## Calculated distance to the site's neighbours and change in volume per atom of point defects in crystals that contain gallium

This table covers 11 point defects in crystals that contain gallium. For each it gives distance to the site's neighbours and change in volume per atom, as calculated with PET-MAD-S 1.6 using UPET 0.3.1.

```
crystal,crystal structure,defect,mean distance to neighbours (Å),change in volume (%)
LaGa2,Cmmm,"12.5% Y, −2.4% biaxial strain in the (11-20) plane",3.2171,-0.81
GaIn2SbAs2,P3m1,"Zn-doped, cell of 24 atoms",2.5619,-0.54
Cr3Ga,Pm-3n,25% Ge,2.5320,-0.09
Ga3AlAs4,Amm2,6.25% Ge,2.4044,0.02
GaBiTeO6,P312,"Ge-doped, cell of 54 atoms",1.9041,0.18
AlGaAu,R-3m,"Ag-doped, cell of 24 atoms",2.6394,0.23
Ga3SbP2,P3m1,25% Te,2.7494,1.13
Al3Ga3SbAs3P2,P31m,"Sn-doped, cell of 36 atoms",2.6065,1.35
GaCuSiSe4,I-4,"Cd-doped, cell of 35 atoms",2.6199,1.38
AlGa3P2N2,P3m1,"Ge-doped, cell of 32 atoms",2.3380,4.98
Li2GaAu,F-43m,25% Pb,2.8614,5.91
```

The change in volume per atom does not follow the distance to the site's neighbours in any clear way. The distance to the site's neighbours ranges from 1.9041 Å for Ge-doped GaBiTeO6 to 3.2171 Å for LaGa2 with 12.5% Y.